Data set of films that contain palladium with work function and density of states near the Fermi level

The data set covers 8 films that contain palladium. For each of them it gives the work function and density of states near the Fermi level, calculated with PW91 using Quantum ESPRESSO. All structures were first relaxed with PBE, and these relaxed structures were used here.

| crystal | crystal structure | film | work function (eV) | DOS within 0.2 eV of the Fermi level (states/eV per atom) |
|---|---|---|---|---|
| PdBi(11-20) | NiAs type | 13.0 Å | 4.3 | 0.57 |
| PdSe2(100) | Pa-3 | 12.4 Å | 5.0 | 0.45 |
| Pd3SiSn2(100) | – | 9 Å, Si at the surface | 4.7 | 0.46 |
| PdPtTe2(11-20) | R3m | 8.0 Å | 4.8 | 0.62 |
| Cu2Pd(001) | – | 11 Å, Pd at the surface | 5.2 | 0.52 |
| Pd3GeSn2(100) | – | 9 Å, Ge at the surface | 4.5 | 0.42 |
| PdSn(100) | – | 9 Å, Sn at the surface | 4.3 | 0.42 |
| Pd3Sn2Bi(100) | – | 9 Å, Bi at the surface | 4.2 | 0.54 |

Averaged over the 4 crystals that contain tin, the density of states near the Fermi level is 0.46 states/eV per atom, against 0.54 states/eV per atom for the rest. In this table, density of states near the Fermi level and work function show no clear relation.